Below are 7 crystals that contain lead with their band gaps. The values come from calculations with HSE06@PBE, run in GPAW 26.7.0. The crystal structures used here were relaxed beforehand with r2SCAN. Unlike the other values, the mean atomic mass follows directly from the formula.

| crystal | structure | band gap (eV) | mean atomic mass (u) |
|---|---|---|---|
| CdPb3Te4 | C2/m | 0.7 | 156 |
| NbAlPb2O6 | Amm2 | 3.0 | 63 |
| BaHfSnPbO6 | P4mm | 4.2 | 74 |
| Pb4Te3Se | C2/m | 1.0 | 161 |
| ZnPbS2 | R3m | 1.6 | 84 |
| PbTe | P6_3/mmc | 1.5 | 167 |
| PbBrCl | Cmmm | 3.3 | 108 |

Crystals with a higher mean atomic mass mostly have a smaller band gap. One exception is PbTe against CdPb3Te4. PbTe has the higher mean atomic mass (167 u against 156 u), but its band gap is larger: 1.5 eV against 0.7 eV.